The elastic constant C44, Poisson's ratio and elastic constant C12 given here for 19 crystals that contain iron were calculated, with MACE-MPA-0 as the method and MACE 0.3.16 as the code.

| crystal | structure | C44 (GPa) | Poisson's ratio | C12 (GPa) |
|---|---|---|---|---|
| Ga2Fe3Mo3 | R-3m | 48.77 | 0.372 | 136 |
| Fe8Co7Ni | P4/mmm | 140.76 | 0.289 | 165 |
| FeAuPt2 | P4/mmm | 79.83 | 0.346 | 169 |
| Fe2Co2Ni | R3m | 43.23 | 0.363 | 109 |
| InFeBi2O6 | R3 | 35.00 | 0.325 | 107 |
| TiFeNi3Pt3 | P-4m2 | 118.81 | 0.307 | 175 |
| MnFe3Co2 | P-3m1 | 74.16 | 0.281 | 108 |
| Mn2FeCo2 | I4/mmm | 128.00 | 0.255 | 35 |
| AlFe2BiO6 | R3 | 54.91 | 0.328 | 129 |
| FeRh | CsCl type | 109.07 | 0.363 | 182 |
| FeIr7 | Fm-3m | 247.80 | 0.260 | 259 |
| Fe7W | Im-3m | 122.68 | 0.316 | 172 |
| NaLiFe4O6 | P-3m1 | 32.30 | 0.344 | 117 |
| Ti2MnAl2FePd2 | P-4m2 | 81.95 | 0.304 | 71 |
| Fe6Ge2B | P-62m | 101.93 | 0.310 | 114 |
| Sr2FeRuO6 | Fm-3m | 69.41 | 0.308 | 113 |
| Fe3Co4Ni5 | P4/mmm | 119.32 | 0.305 | 160 |
| Al3Fe | Cu3Au type | 62.19 | 0.320 | 101 |
| Fe3Pd4Pt | P4/mmm | 101.80 | 0.320 | 94 |

In most cases, the crystal with the higher Poisson's ratio has the lower elastic constant C44. Against the tendency, the elastic constant C44 of Fe7W is higher than that of MnFe3Co2 (122.68 GPa against 74.16 GPa), even though Fe7W has the higher Poisson's ratio (0.316 against 0.281). Likewise, FeRh has a higher Poisson's ratio than Sr2FeRuO6, at 0.363 compared with 0.308, and still its elastic constant C44 is higher, with 109.07 GPa for FeRh against 69.41 GPa for Sr2FeRuO6.